# A computational survey of change in volume per atom and distance to the site's neighbours in point defects in crystals that contain hafnium

This table lists 13 point defects in crystals that contain hafnium together with their change in volume per atom and distance to the site's neighbours, each computed with PBEsol as implemented in VASP.

| crystal | crystal structure | defect | change in volume (%) | mean distance to neighbours (Å) |
|---|---|---|---|---|
| HfWO4 | Cmmm | Si-doped, cell of 24 atoms | -4.6 | 1.822 |
| Sr2HfTiO6 | I4/m | Ta-doped, cell of 40 atoms | -0.3 | 1.993 |
| Ba2HfPbO6 | P4/mmm | Sb-doped, cell of 40 atoms | -0.3 | 2.020 |
| HfWO5 | Pm | 10% N | -0.8 | 2.064 |
| HfTi2N3 | I4/mmm | Zr-doped, cell of 30 atoms | 0.3 | 2.194 |
| HfTi2CN2 | P3m1 | Nb-doped, cell of 24 atoms | -0.8 | 2.210 |
| Zr2HfTiO8 | Cmmm | 12.5% La | 2.5 | 2.320 |
| ZrHfTaN3 | P3m1 | 8.33% O | 0.2 | 2.321 |
| Hf3InN4 | Pm-3m | Sn-doped, cell of 32 atoms | 0.6 | 2.325 |
| Hf2Ti5N7 | C2/m | Bi-doped, cell of 28 atoms | 4.8 | 2.335 |
| ZrHfTiN3 | P3m1 | Bi-doped, cell of 24 atoms | 5.4 | 2.341 |
| HfTiN | Cmmm | Pb-doped, cell of 24 atoms | 3.4 | 2.491 |
| HfIr3 | Cu3Au type | Sc-doped, cell of 32 atoms | -0.2 | 2.770 |

Across the table, the change in volume per atom spans from -4.6 % in Si-doped HfWO4 up to 5.4 % in Bi-doped ZrHfTiN3. A larger distance to the site's neighbours is, for the most part, accompanied by a larger change in volume per atom. One exception is Sc-doped HfIr3 relative to Zr2HfTiO8 with 12.5% La. The distance to the site's neighbours is 2.770 Å for Sc-doped HfIr3 and 2.320 Å for Zr2HfTiO8 with 12.5% La, but the change in volume per atom of Sc-doped HfIr3, -0.2 %, is smaller than the 2.5 % of Zr2HfTiO8 with 12.5% La. For Sn-doped Hf3InN4 and Bi-doped Hf2Ti5N7, the distance to the site's neighbours differs only slightly (2.325 Å versus 2.335 Å), while the change in volume per atom differs clearly (0.6 % versus 4.8 %). A mean change in volume per atom of 2.2 % is obtained for the 7 crystals that contain titanium, as opposed to -0.8 % for the rest of the set.